Here we look at 14 silicon vacancies. For each of them the table gives the defect formation energy and maximum shift of a host atom, calculated with PBE in VASP 6.6.1.

```
crystal    crystal structure                                                                                defect  defect formation energy (eV)  max. shift of a host atom (Å)
ZnSiH6                  Imma                                                          Si vacancy, cell of 31 atoms                          -0.2                           1.36
Si2C                    Imm2                                            Si vacancy (next to 2 C), cell of 29 atoms                           0.3                           0.53
PdRuSi4                 R-3m                                            Si vacancy (4-fold site), cell of 23 atoms                           1.0                           0.47
Si4Ge3Sn                  Pm  Si vacancy (site 3 of 4), +0.75% biaxial strain in the (100) plane, cell of 31 atoms                           1.2                           1.98
Si4GeSn                 Imm2                                  Si vacancy (next to 2 Si and 2 Sn), cell of 29 atoms                           1.4                           1.85
Hf2TiWSi8               C222                       Si vacancy (next to 3 Hf, 9 Si, 1 Ti and 1 W), cell of 23 atoms                           1.9                           0.13
CoNiSi4               P4/mmm                                                          Si vacancy, cell of 23 atoms                           2.0                           0.05
Pd6Si2Ge                 P-6                                            Si vacancy (site 1 of 2), cell of 26 atoms                           2.6                           0.27
W2MoSi6                 C2/m                             Si vacancy (next to 3 Mo, 5 Si and 2 W), cell of 26 atoms                           2.6                           0.11
TaWSi4                  C2/m                             Si vacancy (next to 5 Si, 2 Ta and 3 W), cell of 35 atoms                           2.8                           0.13
Si14GeSn                Amm2                                            Si vacancy (site 7 of 7), cell of 31 atoms                           3.0                           0.83
Si3C                    P3m1                                            Si vacancy (site 1 of 9), cell of 35 atoms                           3.1                           0.63
SiGe                      Cm                                            Si vacancy (site 6 of 6), cell of 35 atoms                           3.3                           0.32
Si13Ge                   R3m                                          Si vacancy (site 10 of 13), cell of 41 atoms                           3.5                           0.56
```

If we compare the defect formation energy with the maximum shift of a host atom, no clear pattern appears in this set of crystals. The maximum shift of a host atom ranges from 0.05 Å for the Si vacancy in CoNiSi4 to 1.98 Å for the Si vacancy in Si4Ge3Sn. The 3 crystals that contain tin have a mean maximum shift of a host atom of 1.55 Å, while the others average 0.41 Å. All defects here carry no charge. Their energies are given for atoms exchanged with the pure elements.